For 7 crystals that contain niobium, the volume per atom, maximum atomic spin moment and formation energy were calculated with PBE+U in VASP. The values are given below. Unlike the other columns, the mean atomic mass is fixed by the formula.

```
crystal       structure  volume per atom (Å³)  max. spin moment of an atom (μB)  formation energy (eV/atom)  mean atomic mass (u)
EuNb6GeSn4         R-3m                 21.36                              6.69                      −0.236                   105
EuNb2Bi2O9       Cmc2_1                 14.52                              6.67                      −2.681                    64
Ba3Nb2CrO9        P-3m1                 13.79                              2.79                      −3.127                    53
Rb3Nb3Co2O12      P-62m                 16.02                              2.85                      −2.381                    42
Ca2NbCrO6        P2_1/m                 12.00                              2.88                      −3.103                    32
CaNb2V2O11         R-3m                 15.02                              0.00                      −2.831                    31
LiNbV2O8           Pmmn                 12.60                              0.00                      −2.528                    27
```

The maximum atomic spin moment of EuNb6GeSn4 (6.69 μB) is close to that of EuNb2Bi2O9 (6.67 μB). Their mean atomic masses, 105 u and 64 u, differ clearly. Crystals with a larger maximum atomic spin moment mostly have a higher mean atomic mass as well. Against the tendency, the mean atomic mass of Ca2NbCrO6 is lower than that of Ba3Nb2CrO9 (32 u against 53 u), although Ca2NbCrO6 has the larger maximum atomic spin moment (2.88 μB against 2.79 μB).